## Results for crystals of space group Cm: mean nearest-neighbour distance, longitudinal speed of sound and estimated Vickers hardness

For 14 crystals of space group Cm, the mean nearest-neighbour distance, longitudinal speed of sound and estimated Vickers hardness were calculated with MACE-MPA-0 using MACE 0.3.16, and the results are collected in the table below.

```
crystal      mean nearest-neighbour distance (Å)  longitudinal speed of sound (km/s)  estimated Vickers hardness (GPa)
Al6Sb5As                                    2.62                                 4.7                                 4
AlGa3P2N2                                   2.08                                 5.7                                 6
GaIn5As3P3                                  2.55                                 4.4                                 4
GaB5Sb2As4                                  2.14                                 5.6                                 7
Si5Ge3C2                                    2.11                                 6.0                                 5
Si3Ge9Sn4                                   2.48                                 4.4                                 4
GaIn5As5N                                   2.46                                 4.0                                 3
In5As4P                                     2.64                                 4.1                                 3
Si7Ge8Sn                                    2.42                                 5.4                                 6
Al2Ga4Sb3P3                                 2.46                                 5.0                                 5
AlGaInN3                                    1.96                                 7.0                                13
AlGaInSb3                                   2.71                                 3.9                                 3
GaB5Sb5As                                   2.26                                 5.2                                 6
Si6Ge2SnC3                                  2.05                                 6.5                                 6
```

At the top of the range for mean nearest-neighbour distance is AlGaInSb3, with 2.71 Å. At the bottom is AlGaInN3, with 1.96 Å. There is a general tendency for the mean nearest-neighbour distance to fall as the longitudinal speed of sound rises: a higher longitudinal speed of sound mostly goes with a smaller mean nearest-neighbour distance. Compare Al6Sb5As with GaIn5As5N: Al6Sb5As has the higher longitudinal speed of sound (4.7 km/s against 4.0 km/s) but the larger mean nearest-neighbour distance (2.62 Å against 2.46 Å).